### Silicon vacancies in crystals that contain carbon compared by maximum shift of a host atom and defect formation energy

Below are maximum shift of a host atom and defect formation energy of 9 silicon vacancies in crystals that contain carbon. None of the values is measured. They were computed in MACE 0.3.16 with MACE-MPA-0.

```
crystal,crystal structure,defect,max. shift of a host atom (Å),defect formation energy (eV)
TaSi4C5,P3m1,"Si vacancy (site 1 of 4), cell of 39 atoms",0.261,6.3
TiSi3C4,Pmm2,"Si vacancy (site 2 of 2), cell of 31 atoms",0.812,5.8
Ti2Si3C5,P3m1,"Si vacancy (site 1 of 3), cell of 29 atoms",0.454,5.5
SiC7,P-42m,"Si vacancy, +0.8% biaxial strain in the (001) plane, cell of 31 atoms",0.064,5.5
Nb2WSi3C6,P3m1,"Si vacancy (site 1 of 3), cell of 47 atoms",0.162,5.4
Si5C3,Cm,"Si vacancy (next to 4 C), cell of 31 atoms",0.499,3.4
Si4Ge11C,Pm,"Si vacancy (site 1 of 4), cell of 31 atoms",0.355,1.6
SiC,C2/m,"Si vacancy (4-fold site), cell of 47 atoms",0.342,1.3
Si2C,Imm2,"Si vacancy (next to 4 Si), cell of 29 atoms",0.376,0.8
```

No clear trend links the maximum shift of a host atom to the defect formation energy here. At the top of the defect formation energy range is the Si vacancy in TaSi4C5, with 6.3 eV. At the bottom is the Si vacancy in Si2C, with 0.8 eV. All defects are in the neutral state. Energies are given for exchange of atoms with the pure elements.